## Computed substitution energy, gap between filled and empty levels and distance to the site's neighbours of point defects in crystals that contain nitrogen

Calculations with r2SCAN+D4 in the unnamed plane-wave code supplied the substitution energy, gap between filled and empty levels and distance to the site's neighbours shown for the 8 point defects in crystals that contain nitrogen in this table.

```json
[
  {"crystal": "InN", "crystal structure": "wurtzite", "defect": "P-doped, cell of 48 atoms", "substitution energy (eV)": 0.17, "gap between filled and empty levels (eV)": 0.000, "mean distance to neighbours (Å)": 1.70},
  {"crystal": "B3PC6N2", "crystal structure": "P1", "defect": "S-doped, cell of 48 atoms", "substitution energy (eV)": 4.46, "gap between filled and empty levels (eV)": 0.000, "mean distance to neighbours (Å)": 1.83},
  {"crystal": "BN", "crystal structure": "wurtzite", "defect": "Cl-doped, cell of 72 atoms", "substitution energy (eV)": 13.65, "gap between filled and empty levels (eV)": 0.000, "mean distance to neighbours (Å)": 1.85},
  {"crystal": "AlGa3In2N6", "crystal structure": "P3m1", "defect": "C-doped, cell of 36 atoms", "substitution energy (eV)": 3.94, "gap between filled and empty levels (eV)": 0.000, "mean distance to neighbours (Å)": 1.98},
  {"crystal": "ZnCN2", "crystal structure": "I-42d", "defect": "Cd-doped, cell of 48 atoms", "substitution energy (eV)": 0.81, "gap between filled and empty levels (eV)": 3.686, "mean distance to neighbours (Å)": 2.20},
  {"crystal": "ZnSiN2", "crystal structure": "Pna2_1", "defect": "Ag-doped, cell of 32 atoms", "substitution energy (eV)": 3.81, "gap between filled and empty levels (eV)": 0.053, "mean distance to neighbours (Å)": 2.21},
  {"crystal": "GaN", "crystal structure": "zinc blende", "defect": "F-doped, cell of 32 atoms", "substitution energy (eV)": 0.51, "gap between filled and empty levels (eV)": 1.415, "mean distance to neighbours (Å)": 2.23},
  {"crystal": "Zn3N2", "crystal structure": "Ia-3", "defect": "P-doped, cell of 40 atoms", "substitution energy (eV)": 0.16, "gap between filled and empty levels (eV)": 0.192, "mean distance to neighbours (Å)": 2.36}
]
```

Sorting the table by gap between filled and empty levels shows the distance to the site's neighbours changing in the same direction in most cases, if not in all. Not every pair follows it, however. For Cd-doped ZnCN2 the gap between filled and empty levels is 3.686 eV and for P-doped Zn3N2 it is 0.192 eV, so Cd-doped ZnCN2 has the larger gap between filled and empty levels, but its distance to the site's neighbours of 2.20 Å is smaller than the 2.36 Å found for P-doped Zn3N2.

The energies listed are for neutral defects, with atoms exchanged against the pure elements.